Minimum direct gaps of crystals of two elements

Below are minimum direct gaps of 7 crystals of two elements. We calculated them with Quantum ESPRESSO at the HSE06 level. We did not relax the structures again here. They had already been relaxed with PBE+D3(BJ). The column for mean atomic mass comes from the formula alone.

| crystal | structure | mean atomic mass (u) | minimum direct gap (eV) |
|---|---|---|---|
| CdCl2 | R-3m | 61.1 | 4.84 |
| ZrS2 | fluorite | 51.8 | 0.58 |
| WS2 | P6_3/mmc | 82.7 | 2.35 |
| MoS2 | R3m | 53.4 | 2.27 |
| MoS2 | P6_3/mmc | 53.4 | 2.30 |
| HfS2 | CdI2 type | 80.9 | 2.68 |
| SiP2 | Pbam | 30.0 | 1.28 |

Where the mean atomic mass is higher, the minimum direct gap is usually larger too. The tendency does not hold for WS2 compared with CdCl2. WS2 has the higher mean atomic mass, 82.7 u against 61.1 u. Its minimum direct gap of 2.35 eV is still smaller than the 4.84 eV of CdCl2. CdCl2 has the largest minimum direct gap here (4.84 eV). ZrS2 has the smallest (0.58 eV).